Calculated band gap and volume per atom for crystals that contain bismuth

The band gap and volume per atom shown here for 19 crystals that contain bismuth come from TM calculations run in VASP.

```
crystal                band gap (eV)  volume per atom (Å³)
Sn2Bi2O7 (Fd-3m)                 2.6                  13.8
Cs2AgBiBr6 (Fm-3m)               1.4                  35.4
Ge2Bi2O7 (Fd-3m)                 2.5                  12.1
Ga2BiSb (P-4m2)                  0.0                  29.6
GaBi (zinc blende)               0.0                  31.5
AlCdBiTe (R3m)                   0.3                  32.8
In3BiP2 (I-4m2)                  0.0                  29.1
BiFeO3 (R3c)                     1.1                  12.2
PtBi (NiAs type)                 0.0                  22.6
InNiBi (half-Heusler)            0.0                  21.1
CdBiO3 (R3)                      0.9                  14.5
Al2GaCd3Bi3Te3 (Cm)              0.0                  32.9
LuAl2BiO6 (P4/mmm)               3.0                  10.2
Al2GaBi2P (Imm2)                 0.0                  27.2
BiO2 (C2/c)                      1.2                  14.1
Si2Bi2O7 (Fd-3m)                 2.6                  11.0
Cd2BiSbO6 (R3)                   1.8                  13.7
SrBiAsS6 (P312)                  0.1                  25.4
Pb2Bi2O7 (Fd-3m)                 1.9                  14.9
```

Band gap follows no single direction along Si2Bi2O7 2.6 eV, Ge2Bi2O7 2.5 eV, Sn2Bi2O7 2.6 eV, Pb2Bi2O7 1.9 eV, where one element moves down its group. Crystals with a larger volume per atom mostly have a smaller band gap. Compared with InNiBi, Cs2AgBiBr6 has the larger volume per atom (35.4 Å³ against 21.1 Å³), yet its band gap, at 1.4 eV against 0.0 eV, is larger. Similarly, the volume per atom of AlCdBiTe (32.8 Å³) is larger than that of PtBi (22.6 Å³), and yet the band gap of AlCdBiTe, 0.3 eV, is larger than the 0.0 eV of PtBi. Of the crystals in the table, 9 contain oxygen. Their mean band gap is 2.0 eV, while the remaining ones average 0.2 eV.